We calculated the defect formation energy, outward shift of the neighbours and density of states near the Fermi level for 9 point defects in crystals that contain niobium with r2SCAN+D3(BJ) in the unnamed plane-wave code, and the results are listed below.

```
crystal     crystal structure                                               defect  defect formation energy (eV)  mean outward shift of neighbours (Å)  DOS within 0.4 eV of the Fermi level (states/eV per atom)
NbCuPd6                P4/mmm                  Pd-on-Cu antisite, cell of 32 atoms                           0.2                                 0.023                                                       0.73
Nb3Ag                    P2/m                         Ag vacancy, cell of 31 atoms                           2.5                                -0.041                                                       0.83
Ta3NbSeS7                P3m1            S vacancy (site 6 of 7), cell of 35 atoms                           2.8                                 0.246                                                       0.55
TaNb3Se8                 P2/m           Se vacancy (site 4 of 4), cell of 23 atoms                           3.0                                 0.332                                                       0.56
NbWMo2S8                   Cm            S vacancy (site 1 of 8), cell of 23 atoms                           3.7                                -0.025                                                       0.27
Nb3AlC2              P6_3/mmc           Nb vacancy (3-fold site), cell of 47 atoms                           4.2                                -0.004                                                       0.28
Zr2HfNbTe8               C2/m                  Te-on-Zr antisite, cell of 24 atoms                           4.2                                 0.064                                                       0.38
Nb2Sn2SeS7               P3m1  Nb vacancy (next to 3 S and 3 Se), cell of 35 atoms                           4.4                                 0.201                                                       0.26
Nb2Se3S                  P3m1          Nb vacancy (next to 6 Se), cell of 23 atoms                           4.6                                 0.024                                                       0.54
```

Crystals with a higher defect formation energy mostly have a lower density of states near the Fermi level. The trend is not followed by the Nb vacancy in Nb2Se3S and the S vacancy in NbWMo2S8. The defect formation energy of the Nb vacancy in Nb2Se3S is higher (4.6 eV, against 3.7 eV for the S vacancy in NbWMo2S8), while the density of states near the Fermi level of the Nb vacancy in Nb2Se3S, at 0.54 states/eV per atom, is higher than the 0.27 states/eV per atom of the S vacancy in NbWMo2S8. The highest density of states near the Fermi level belongs to the Ag vacancy in Nb3Ag (0.83 states/eV per atom), and the lowest to the Nb vacancy in Nb2Sn2SeS7 (0.26 states/eV per atom).

We treat every defect as neutral, with energies given for atoms exchanged with the pure elements.